Table contents: surface energy, minimum direct gap, mean nearest-neighbour distance and electron affinity of 9 films that contain antimony, from LDA calculations performed with CP2K 2026.2.

\begin{tabular}{lrrrrrr}
\hline
crystal & crystal structure & film & surface energy (J/m²) & minimum direct gap (eV) & mean nearest-neighbour distance (Å) & electron affinity (eV) \\
\hline
BiSbTe2S(010) & Pm & 10.5 Å & 0.5 & 0.5 & 2.715 & 4.6 \\
GaInSb2(11-20) & P3m1 & 6.7 Å & 0.5 & 0.9 & 2.662 & 4.6 \\
In2SbAs(110) & I-42d & 6.7 Å & 0.6 & 0.5 & 2.658 & 4.7 \\
AlGaSbAs(11-20) & R3m & 8.3 Å & 0.7 & 1.1 & 2.473 & 4.2 \\
GaInSbP(11-20) & P3m1 & 6.3 Å & 0.4 & 0.6 & 2.471 & 4.9 \\
Al2InSbAs2(100) & Imm2 & 4.2 Å & 0.6 & 1.5 & 2.447 & 3.8 \\
AlGaSbP(11-20) & R3m & 8.2 Å & 0.7 & 1.2 & 2.406 & 4.3 \\
Ga2SbP(11-20) & P3m1 & 8.1 Å & 0.5 & 1.3 & 2.386 & 4.1 \\
Ga2BSb2As(100) & Imm2 & 4.0 Å & 0.5 & 1.0 & 2.206 & 4.0 \\
\hline
\end{tabular}

Crystals that contain aluminium (3 in total) show a mean minimum direct gap of 1.3 eV, compared with 0.8 eV for the others. Crystals with a larger minimum direct gap tend to have a smaller electron affinity. Compared with Ga2BSb2As(100), AlGaSbP(11-20) has a larger minimum direct gap (1.2 eV against 1.0 eV), while its electron affinity is larger (4.3 eV against 4.0 eV).